Calculations with HSE06+D3(BJ), performed in VASP, provide the band gaps of the 10 crystals that contain tellurium shown below. Before these calculations, all structures had been relaxed using LDA. The chemical formula fixes the mean atomic mass, so this quantity requires no calculation.

| crystal | band gap (eV) | mean atomic mass (u) |
|---|---|---|
| Zn2TeS (P3m1) | 1.3 | 72.60 |
| Mg2TeS (P3m1) | 2.5 | 52.07 |
| Cd2TeS (P3m1) | 1.0 | 96.12 |
| Mg2Hg2Te2SeS (Pmm2) | 1.3 | 102.00 |
| Cd4Te3Se (P-43m) | 1.6 | 113.93 |
| Ca2TeS (P-6m2) | 3.2 | 59.95 |
| Zn4Te3Se (P-43m) | 2.2 | 90.41 |
| Pb4Te3Se (P-43m) | 0.7 | 161.32 |
| Mg4Te3Se (P-43m) | 3.0 | 69.87 |
| Cd2TeSe (P3m1) | 1.2 | 107.85 |

- Among these crystals, Ca2TeS shows the largest band gap (3.2 eV), while Pb4Te3Se shows the smallest (0.7 eV).
- There is a general tendency for the mean atomic mass to be lower when the band gap is larger.
- Against this tendency, the mean atomic mass of Cd4Te3Se is higher than that of Cd2TeS, 113.93 u as opposed to 96.12 u, even though Cd4Te3Se has the larger band gap of the two (1.6 eV as opposed to 1.0 eV).
- Separating the 3 crystals that contain cadmium from the rest gives mean band gap values of 1.3 eV and 2.0 eV respectively.